## Table of ionisation energy, electron affinity and band gap for films with (001) faces

Calculated values of ionisation energy, electron affinity and band gap for 8 films with (001) faces follow. Method: PBE+D3(BJ), program: VASP 6.6.1.

```
crystal,crystal structure,film,ionisation energy (eV),electron affinity (eV),band gap (eV)
Cs2KI3(001),–,"10 Å, Cs at the surface",4.5,0.95,3.52
Rb2KI3(001),–,"10 Å, Rb at the surface",5.4,1.40,3.99
MgO(001),rock salt,10.5 Å,5.3,1.56,3.69
KI(001),–,"10 Å, K at the surface",5.7,1.64,4.04
SrS(001),–,"9 Å, Sr at the surface",4.5,1.99,2.48
KNa2I3(001),–,"10 Å, Na at the surface",6.1,2.66,3.48
SrPb2S3(001),–,"9 Å, Pb at the surface",4.4,3.26,1.09
GeO2(001),rutile,5.8 Å,8.2,6.05,2.11
```

Crystals with a larger electron affinity mostly have a smaller band gap. KI(001) and Cs2KI3(001) go against this: KI(001) has the larger electron affinity (1.64 eV against 0.95 eV), yet its band gap is larger, 4.04 eV against 3.52 eV.